**Maximum gap near the Fermi level, change in volume per atom and distance to the site's neighbours across point defects in crystals that contain tin**

I ran 13 point defects in crystals that contain tin through the unnamed code at the PBE level. The table gives their maximum gap near the Fermi level, change in volume per atom and distance to the site's neighbours.

| crystal | crystal structure | defect | max. gap near the Fermi level (eV) | change in volume (%) | mean distance to neighbours (Å) |
|---|---|---|---|---|---|
| SrSnO3 | Imma | Cl-doped, cell of 40 atoms | 1.250 | 4.69 | 2.51 |
| HfSn3S8 | R-3m | Bi-doped, cell of 48 atoms | 0.315 | 3.15 | 2.61 |
| Ti3Sn3N8 | P-6 | 12.5% C | 0.708 | 2.59 | 2.02 |
| SnSiO4 | Cmmm | 12.5% Ga | 1.789 | 1.74 | 2.01 |
| KSn2Cl5 | I4/mcm | Rb-doped, cell of 32 atoms | 3.006 | 1.23 | 3.55 |
| Ca2SnO4 | Pbam | Sb-doped, cell of 28 atoms | 2.161 | 1.09 | 2.16 |
| Ge3Sn3N8 | P-6 | Al-doped, cell of 28 atoms | 0.715 | 0.72 | 1.89 |
| MgCdSn2O6 | R3 | Ta-doped, cell of 40 atoms | 1.718 | 0.65 | 2.03 |
| ZrPtSn | half-Heusler | Pb-doped, cell of 48 atoms | 0.960 | 0.27 | 2.83 |
| PtSnSe2S2 | Imm2 | 6.25% Cl | 0.290 | 0.12 | 2.67 |
| SiGeSnN4 | Pm | V-doped, cell of 28 atoms | 1.370 | -0.99 | 1.87 |
| SiSn3C4 | Amm2 | 25% B | 0.850 | -1.61 | 1.84 |
| SnO2 | P3_121 | 16.7% Ga | 0.742 | -13.92 | 1.88 |

PtSnSe2S2 with 6.25% Cl has the smallest maximum gap near the Fermi level here, 0.290 eV. At the other end is Rb-doped KSn2Cl5, with 3.006 eV. I see no clear link between maximum gap near the Fermi level and change in volume per atom in this table.